Calculated formation energy, mean nearest-neighbour distance, Fermi velocity and density of states near the Fermi level of crystals that contain molybdenum

The calculations covered 8 crystals that contain molybdenum. They were done in VASP 6.6.1 with TPSS. The table records the formation energy, mean nearest-neighbour distance, Fermi velocity and density of states near the Fermi level for each.

| crystal | formation energy (eV/atom) | mean nearest-neighbour distance (Å) | mean Fermi velocity (×10⁵ m/s) | DOS within 0.2 eV of the Fermi level (states/eV per atom) |
|---|---|---|---|---|
| NbMoN (P3m1) | -0.417 | 2.14 | 5.43 | 0.66 |
| MoN (WC type) | -0.335 | 2.19 | 6.26 | 0.56 |
| TiMoSi (P3m1) | -0.064 | 2.55 | 2.89 | 0.64 |
| CrMoN2 (P-3m1) | -0.455 | 2.07 | 4.39 | 0.67 |
| TiMoGe (P3m1) | -0.038 | 2.63 | 2.31 | 0.70 |
| TaMoN (P3m1) | -0.450 | 2.15 | 5.51 | 0.63 |
| WMoN2 (P-3m1) | -0.329 | 2.19 | 7.21 | 0.45 |
| HfMoN (P3m1) | -0.813 | 2.17 | 5.68 | 0.32 |

Of all the crystals, TiMoGe reached the highest density of states near the Fermi level: 0.70 states/eV per atom. HfMoN had the lowest density of states near the Fermi level: 0.32 states/eV per atom. We saw a tendency in the table. Where the density of states near the Fermi level was higher, the Fermi velocity was mostly lower.

NbMoN went against this. Its density of states near the Fermi level was higher than that of TiMoSi (0.66 states/eV per atom against 0.64 states/eV per atom). Yet its Fermi velocity was higher: 5.43 ×10⁵ m/s against 2.89 ×10⁵ m/s. A similar density of states near the Fermi level did not mean a similar Fermi velocity. TiMoSi and TaMoN had density of states near the Fermi level values of 0.64 states/eV per atom and 0.63 states/eV per atom, but Fermi velocity values of 2.89 ×10⁵ m/s and 5.51 ×10⁵ m/s.